# Entropy at 298 K and elastic constant C12 calculated for crystals of space group I4mm

The following table gives the entropy at 298 K and elastic constant C12 of 11 crystals of space group I4mm, as calculated in UPET with PET-OMAD-S.

```json
[
  {"crystal": "CaIrSi3", "entropy at 298 K (J/(K·mol of atoms))": 27.98, "C12 (GPa)": 89.9},
  {"crystal": "LaIrSi3", "entropy at 298 K (J/(K·mol of atoms))": 30.28, "C12 (GPa)": 96.7},
  {"crystal": "MoSiGe", "entropy at 298 K (J/(K·mol of atoms))": 24.56, "C12 (GPa)": 109.5},
  {"crystal": "WSiGe", "entropy at 298 K (J/(K·mol of atoms))": 26.46, "C12 (GPa)": 118.8},
  {"crystal": "ZrIrSi3", "entropy at 298 K (J/(K·mol of atoms))": 30.48, "C12 (GPa)": 133.8},
  {"crystal": "VSiGe", "entropy at 298 K (J/(K·mol of atoms))": 23.88, "C12 (GPa)": 143.4},
  {"crystal": "ZrHf2C2N", "entropy at 298 K (J/(K·mol of atoms))": 20.03, "C12 (GPa)": 171.4},
  {"crystal": "Hf2NbC2N", "entropy at 298 K (J/(K·mol of atoms))": 20.42, "C12 (GPa)": 197.4},
  {"crystal": "Ti2NbCN2", "entropy at 298 K (J/(K·mol of atoms))": 16.24, "C12 (GPa)": 216.6},
  {"crystal": "HfTaNbC3", "entropy at 298 K (J/(K·mol of atoms))": 20.57, "C12 (GPa)": 227.6},
  {"crystal": "TiTaNbC3", "entropy at 298 K (J/(K·mol of atoms))": 17.77, "C12 (GPa)": 228.5}
]
```

The elastic constant C12 and the entropy at 298 K mostly move in opposite directions. A crystal with a higher elastic constant C12 usually has a lower entropy at 298 K. Compare ZrIrSi3 and CaIrSi3: the elastic constant C12 is higher for ZrIrSi3 (133.8 GPa as opposed to 89.9 GPa), yet the entropy at 298 K of ZrIrSi3 is higher, at 30.48 J/(K·mol of atoms) against 27.98 J/(K·mol of atoms). Of the crystals in the table, TiTaNbC3 has the highest elastic constant C12, at 228.5 GPa, and CaIrSi3 has the lowest, at 89.9 GPa. Of the crystals in the table, 4 contain niobium. Their mean elastic constant C12 is 217.5 GPa, while the remaining crystals average 123.4 GPa. Not all of these crystals are known to be makeable. Some exist only on paper, and calculations of this kind do not settle the question.